For 14 crystals that contain indium, the volumes per atom given below were calculated with RPBE in VASP 6.6.1. The mean atomic mass requires no calculation, since the formula alone fixes it.

| crystal | mean atomic mass (u) | volume per atom (Å³) |
|---|---|---|
| InTe (rock salt) | 121.21 | 32.4 |
| In2Au (antifluorite) | 142.20 | 26.0 |
| In3As (Cu3Au type) | 104.85 | 26.4 |
| GdIn3 (Cu3Au type) | 125.43 | 26.6 |
| InP (rock salt) | 72.90 | 21.8 |
| InPd (rock salt) | 110.62 | 21.5 |
| InHg (rock salt) | 157.70 | 31.3 |
| InAs (wurtzite) | 94.87 | 30.6 |
| HfIn4SiO6 (P1) | 63.49 | 21.4 |
| InAgI2 (P-3m1) | 119.12 | 38.5 |
| HfIn4SiO6 (P312) | 63.49 | 22.7 |
| InAs (rock salt) | 94.87 | 24.5 |
| InSb (I-4m2) | 118.29 | 29.3 |
| HfIn4SiO6 (C2) | 63.49 | 16.2 |

- Among these crystals, the volume per atom is largest for InAgI2 (38.5 Å³) and smallest for HfIn4SiO6 (C2) (16.2 Å³).
- Ordered by mean atomic mass, the crystals fall roughly into the same order of volume per atom.
- The trend does not hold for In2Au relative to InAs (wurtzite). The mean atomic mass is higher for In2Au (142.20 u) than for InAs (wurtzite) (94.87 u), while the volume per atom is smaller for In2Au (26.0 Å³) than for InAs (wurtzite) (30.6 Å³).
- Of the crystals listed, 3 contain oxygen. Their volume per atom averages 20.1 Å³, that of the others 28.1 Å³.
- Although the mean atomic mass is almost equal for the two crystals (119.12 u for InAgI2, 118.29 u for InSb), they differ clearly in volume per atom (38.5 Å³ against 29.3 Å³).